The table below lists the Fermi velocities of 8 crystals that contain sulfur, which I calculated with TPSS in VASP 6.6.1. Before these calculations, I relaxed all structures with PBEsol. The mean atomic mass follows from the formula alone and is not a result of the calculations.

```
crystal         mean Fermi velocity (×10⁵ m/s)  mean atomic mass (u)
Mn2SeS (P3m1)                             1.58                    55
VCuSeS (Pmm2)                             2.82                    56
TaVS2 (R-3m)                              3.45                    74
PdPtS2 (P-3m1)                            3.92                    91
MnCoS2 (R-3m)                             4.22                    44
Cd2TeS (R-3m)                             5.19                    96
CuPtS2 (P-3m1)                            5.20                    81
Hg2TeS (R-3m)                             5.80                   140
```

In this set, the Fermi velocity is highest for Hg2TeS and lowest for Mn2SeS. Looking at the Fermi velocities and mean atomic masses together, a higher Fermi velocity is mostly accompanied by a higher mean atomic mass. The tendency does not hold for MnCoS2 and VCuSeS. The Fermi velocity of MnCoS2 is higher (4.22 ×10⁵ m/s, against 2.82 ×10⁵ m/s for VCuSeS). Its mean atomic mass is lower (44 u, against 56 u).